### Crystals that contain selenium and their calculated formation energy, minimum direct gap and effective hole mass

For 12 crystals that contain selenium, I calculated the formation energy, minimum direct gap and effective hole mass with r2SCAN+D3(BJ), using GPAW 26.7.0. The values are collected below.

```json
[
  {"crystal": "GaSe (P6_3mc)", "formation energy (eV/atom)": -0.69, "minimum direct gap (eV)": 1.5, "hole mass (mₑ)": 0.31},
  {"crystal": "W2MoSe3S3 (Cm)", "formation energy (eV/atom)": -0.84, "minimum direct gap (eV)": 1.6, "hole mass (mₑ)": 0.77},
  {"crystal": "W2Mo2SeS7 (Pm)", "formation energy (eV/atom)": -1.00, "minimum direct gap (eV)": 1.5, "hole mass (mₑ)": 0.73},
  {"crystal": "Al8Se7S (Pm)", "formation energy (eV/atom)": -0.84, "minimum direct gap (eV)": 1.5, "hole mass (mₑ)": 0.52},
  {"crystal": "WMo2Se6 (Cm)", "formation energy (eV/atom)": -0.72, "minimum direct gap (eV)": 1.6, "hole mass (mₑ)": 0.86},
  {"crystal": "GeSnSe2S2 (Pm)", "formation energy (eV/atom)": -0.36, "minimum direct gap (eV)": 0.7, "hole mass (mₑ)": 0.56},
  {"crystal": "WSeS (Pm)", "formation energy (eV/atom)": -0.81, "minimum direct gap (eV)": 1.4, "hole mass (mₑ)": 0.73},
  {"crystal": "WMo2Se3S3 (Cm)", "formation energy (eV/atom)": -0.88, "minimum direct gap (eV)": 1.5, "hole mass (mₑ)": 0.79},
  {"crystal": "Pt2SnSe4S2 (C2)", "formation energy (eV/atom)": -0.49, "minimum direct gap (eV)": 1.0, "hole mass (mₑ)": 0.69},
  {"crystal": "Pt4SeS7 (P3m1)", "formation energy (eV/atom)": -0.50, "minimum direct gap (eV)": 0.9, "hole mass (mₑ)": 0.98},
  {"crystal": "Sn3Se5S (P31m)", "formation energy (eV/atom)": -0.47, "minimum direct gap (eV)": 1.3, "hole mass (mₑ)": 1.08},
  {"crystal": "NaSbP2Se6 (C2)", "formation energy (eV/atom)": -0.40, "minimum direct gap (eV)": 1.6, "hole mass (mₑ)": 1.05}
]
```

In this set of crystals, the formation energy and the effective hole mass do not appear to be related in any clear way. The largest effective hole mass in the table belongs to Sn3Se5S (1.08 mₑ), and the smallest to GaSe (0.31 mₑ).